## Crystals of three elements: bulk modulus, effective hole mass and elastic constant C13

For 9 crystals of three elements, the bulk modulus, effective hole mass and elastic constant C13 given here were calculated with PBE, using VASP 6.6.1.

| crystal | structure | bulk modulus (GPa) | hole mass (mₑ) | C13 (GPa) |
|---|---|---|---|---|
| ZnSiO3 | R-3 | 181 | 2.24 | 77.4 |
| YTaO4 | I4_1md | 176 | 2.16 | 112.2 |
| LuTaO4 | I-4m2 | 168 | 2.95 | 120.0 |
| ZnBeS2 | P3m1 | 78 | 0.56 | 40.2 |
| Al4GaAs5 | R3m | 66 | 0.19 | 31.9 |
| Zn5Te3Se2 | I-4m2 | 48 | 0.18 | 37.2 |
| Zn3CdTe4 | P3m1 | 41 | 0.22 | 23.3 |
| LiBeBi | P6_3/mmc | 34 | 0.20 | 7.2 |
| CaPdBr6 | R-3 | 20 | 2.96 | 18.3 |

- In general, the elastic constant C13 tends to be higher where the bulk modulus is higher, though not in every case.
- Not every pair follows the pattern. For ZnSiO3 and LuTaO4, the bulk moduli are 181 GPa and 168 GPa, so ZnSiO3 has the higher bulk modulus, yet the elastic constants C13 are 77.4 GPa and 120.0 GPa, and the elastic constant C13 of ZnSiO3 is the lower one.
- At 181 GPa, the bulk modulus of ZnSiO3 is the highest listed here. The lowest value, 20 GPa, is that of CaPdBr6.